# Crystals that contain zinc, with calculated formation energy and mean nearest-neighbour distance

This table gives the formation energy and mean nearest-neighbour distance of 8 crystals that contain zinc. The values come from PET-OMAD-S calculations run in UPET 0.3.1. The mean atomic mass was taken from the formula, not from the calculations.

<table>
<tr><th>crystal</th><th>mean atomic mass (u)</th><th>formation energy (eV/atom)</th><th>mean nearest-neighbour distance (Å)</th></tr>
<tr><td>ZnCu2PbS4 (I-4)</td><td>66</td><td>-0.39</td><td>2.311</td></tr>
<tr><td>ZnBe2Cd3Se5S (P3m1)</td><td>71</td><td>-0.58</td><td>2.387</td></tr>
<tr><td>LiZnPTe4 (I-4)</td><td>88</td><td>-0.17</td><td>2.533</td></tr>
<tr><td>Zn4Te3Se (P3m1)</td><td>90</td><td>-0.45</td><td>2.558</td></tr>
<tr><td>CsZn4As3 (P4/mmm)</td><td>77</td><td>-0.28</td><td>2.656</td></tr>
<tr><td>La2ZnPd2Sn (Pc)</td><td>112</td><td>-0.79</td><td>2.683</td></tr>
<tr><td>Mg3ZnTe4 (P-43m)</td><td>81</td><td>-0.71</td><td>2.702</td></tr>
<tr><td>Hf2ZnRe (Heusler)</td><td>152</td><td>-0.29</td><td>2.819</td></tr>
</table>

In this table, the mean nearest-neighbour distance does not follow the formation energy in any clear way. The highest formation energy in the table belongs to LiZnPTe4, at -0.17 eV/atom. The lowest belongs to La2ZnPd2Sn, at -0.79 eV/atom. Calculations of this kind do not show whether all of these crystals can be made. Some of them exist only on paper.